This table holds calculated elastic constant C12 and maximum zone-centre phonon frequency without LO shift for 9 crystals of three elements. The method is PBEsol, the program VASP.

```
crystal,structure,C12 (GPa),"max. phonon at Γ, no LO shift (cm⁻¹)"
AlInSe3,R-3,60,308
LiAuSn,P6_3/mmc,86,311
LaCuSb2,P4/nmm,48,179
TiNbSi,P3m1,95,402
RuWMo2,Heusler,249,180
Ti3Al2W3,R32,134,339
Al3In2P5,R3m,51,450
Tl2WCl6,Fm-3m,17,353
YInN2,P4/mmm,80,463
```

- The highest elastic constant C12 in the table belongs to RuWMo2, 249 GPa, the lowest to Tl2WCl6, 17 GPa.
- Sorting by maximum zone-centre phonon frequency without LO shift leaves the elastic constant C12 without any clear pattern.
- For the 3 crystals that contain tungsten, the mean elastic constant C12 is 133 GPa. For the rest it is 70 GPa.